## Density and mean nearest-neighbour distance across crystals that contain mercury

For 12 crystals that contain mercury, we calculated the density and mean nearest-neighbour distance with MACE-MPA-0+D3(BJ), using MACE, and collect the results here. The mean atomic mass column is taken from the formulas rather than computed.

| crystal | structure | density (g/cm³) | mean nearest-neighbour distance (Å) | mean atomic mass (u) |
|---|---|---|---|---|
| Mg3HgTe2S2 | Cm | 4.38 | 2.5634 | 74 |
| CsRbMnHgF6 | P4_2/mmc | 5.48 | 2.3497 | 59 |
| ZnHgS2 | Cm | 6.09 | 2.4040 | 83 |
| CdHgS2 | F-43m | 6.09 | 2.5505 | 94 |
| CdHgS2 | P-4m2 | 6.09 | 2.5500 | 94 |
| Cd2Hg2TeSe2S | Cmm2 | 6.59 | 2.6308 | 118 |
| HgCdTe2 | P3m1 | 6.71 | 2.8329 | 142 |
| HgZnTe2 | P-4m2 | 6.80 | 2.7062 | 130 |
| Hg2SnSe4 | I-4 | 7.03 | 2.6084 | 119 |
| HgPbTe2 | R3m | 7.60 | 2.8993 | 166 |
| HgTe | zinc blende | 7.69 | 2.8440 | 164 |
| HgO | zinc blende | 9.82 | 2.2828 | 108 |

In this set, the mean nearest-neighbour distance is largest for HgPbTe2 (2.8993 Å) and smallest for HgO (2.2828 Å). As the mean nearest-neighbour distance rises, the mean atomic mass mostly rises too, though not in every case. Despite a mean nearest-neighbour distance of 2.5634 Å, larger than the 2.2828 Å of HgO, Mg3HgTe2S2 has a mean atomic mass of 74 u, which is lower than the 108 u of HgO.